We calculate the formation energy and volume per atom of 11 crystals that contain thallium. We use LDA and run the calculations in the unnamed code. The table below shows the results. We list the mean atomic mass for comparison. It comes from the formula, not from the calculations.

```
crystal     structure  formation energy (eV/atom)  volume per atom (Å³)  mean atomic mass (u)
Al7Tl            R-3m                       0.104                17.703                  49.2
LiTlSO         P4/nmm                      −0.771                15.115                  64.8
TiTl4SnF12      P-3m1                      −2.638                15.085                  67.3
VTl4SnF12       P-3m1                      −2.469                14.942                  67.5
Tl4GeSnF12      P-3m1                      −2.384                14.984                  68.7
TiTlCuN2        P-4m2                      −0.454                15.516                  68.8
HfTl4SnF12      P-3m1                      −2.710                15.584                  74.6
ZrTlCuN2        P-4m2                      −0.432                17.041                  77.4
TlCuSnN2        P-4m2                       0.580                17.018                  82.9
Tl4C3            R-3m                       1.592                18.331                 121.9
TlAg           P4/mmm                       0.163                20.686                 156.1
```

The volume per atom of TlAg is 20.686 Å³. This is the largest value here. The smallest value belongs to VTl4SnF12, at 14.942 Å³. Crystals with a larger volume per atom mostly have a higher formation energy as well. An exception is HfTl4SnF12 against Tl4GeSnF12: HfTl4SnF12 has the larger volume per atom of the two (15.584 Å³ against 14.984 Å³), yet its formation energy of −2.710 eV/atom is lower than that of Tl4GeSnF12 (−2.384 eV/atom). The 4 crystals that contain fluorine have a mean volume per atom of 15.149 Å³. The others have a mean of 17.344 Å³.